The following table reports calculated formation energy, lattice parameter a and minimum direct gap for 10 crystals with the wurtzite structure, obtained with PBE in ABINIT.

| crystal | formation energy (eV/atom) | a (Å) | minimum direct gap (eV) |
|---|---|---|---|
| SiGe | 0.04 | 3.94 | 0.385 |
| AlSb | −0.17 | 4.39 | 0.942 |
| CdS | −0.66 | 4.20 | 1.093 |
| ZnS | −0.82 | 3.84 | 2.079 |
| AlP | −0.63 | 3.89 | 2.349 |
| MgO | −2.60 | 3.32 | 3.418 |
| SiC | −0.27 | 3.09 | 3.950 |
| AlN | −1.41 | 3.13 | 4.059 |
| BeO | −2.74 | 2.71 | 7.470 |
| BN | −1.20 | 2.55 | 8.212 |

With a lattice parameter a of 4.39 Å, AlSb stands at the upper end of the range, while BN, at 2.55 Å, marks the lower end. The minimum direct gap and the lattice parameter a are inversely correlated: where the minimum direct gap is larger, the lattice parameter a is usually smaller. Comparing AlSb and SiGe shows a deviation from this behaviour, since AlSb combines a larger minimum direct gap (0.942 eV against 0.385 eV) with a lattice parameter a that is larger (4.39 Å against 3.94 Å).